Consider 9 point defects in crystals that contain nitrogen. For each of them, defect formation energy and density of states near the Fermi level were calculated with r2SCAN, using VASP 6.6.1, and the results are collected in the table.

| crystal | crystal structure | defect | defect formation energy (eV) | DOS within 0.4 eV of the Fermi level (states/eV per atom) |
|---|---|---|---|---|
| Hf2CN | P4/mmm | Hf vacancy (next to 2 C and 4 N), cell of 31 atoms | 4.11 | 0.166 |
| HfTiCN | R3m | Ti vacancy, cell of 27 atoms | 5.41 | 0.189 |
| TaNb3N4 | Imm2 | Nb vacancy (site 2 of 2), cell of 31 atoms | 2.17 | 0.230 |
| Ti2AlN3 | C2/m | N vacancy (site 3 of 4), cell of 35 atoms | 3.40 | 0.256 |
| Zr2Hf3N5 | R-3m | H interstitial, cell of 31 atoms | 1.22 | 0.288 |
| WMo3N4 | P-6m2 | N interstitial, cell of 33 atoms | 2.88 | 0.349 |
| Ti3CN2 | P-3m1 | C vacancy, cell of 23 atoms | 1.47 | 0.375 |
| TaMoCN | P-6m2 | C vacancy, cell of 31 atoms | 1.39 | 0.396 |
| ZrMoN2 | P-6m2 | Mo vacancy, cell of 31 atoms | -0.29 | 0.407 |

- If the rows are compared pairwise, the one with the higher density of states near the Fermi level usually has the lower defect formation energy.
- The C vacancy in Ti3CN2 runs against this trend. Its density of states near the Fermi level is higher than that of the H interstitial in Zr2Hf3N5 (0.375 states/eV per atom against 0.288 states/eV per atom), yet its defect formation energy is higher (1.47 eV against 1.22 eV).
- The density of states near the Fermi level ranges from 0.166 states/eV per atom for the Hf vacancy in Hf2CN up to 0.407 states/eV per atom for the Mo vacancy in ZrMoN2.
- The 3 crystals that contain molybdenum have a mean density of states near the Fermi level of 0.384 states/eV per atom. The others average 0.251 states/eV per atom.